Using GPAW with MS2, we obtained the band gap, minimum optical phonon frequency and maximum zone-centre phonon frequency without LO shift of 6 crystals that contain lithium, listed in the table below.

| crystal | structure | band gap (eV) | min. optical phonon at Γ (cm⁻¹) | max. phonon at Γ, no LO shift (cm⁻¹) |
|---|---|---|---|---|
| Li3Au | Fm-3m | 0.00 | 181 | 379.8 |
| Li3Hg | Fm-3m | 0.00 | 175 | 362.2 |
| LiAgS | half-Heusler | 0.71 | 147 | 262.6 |
| Li3P | P6_3/mmc | 1.01 | 130 | 500.6 |
| LiGaC | P6_3/mmc | 1.37 | −118 | 694.7 |
| CsLi3S2 | P-3m1 | 3.11 | −65 | 682.9 |

Of all entries, LiGaC has the highest maximum zone-centre phonon frequency without LO shift, 694.7 cm⁻¹, and LiAgS the lowest, 262.6 cm⁻¹. Crystals with a higher minimum optical phonon frequency mostly have a lower maximum zone-centre phonon frequency without LO shift. Li3Au and LiAgS go against this tendency. Li3Au has the higher minimum optical phonon frequency (181 cm⁻¹ against 147 cm⁻¹), yet its maximum zone-centre phonon frequency without LO shift, 379.8 cm⁻¹, is higher than that of LiAgS, 262.6 cm⁻¹.

Imaginary phonon frequencies appear in the table with a minus sign. A structure that has one is not stable in the form computed here.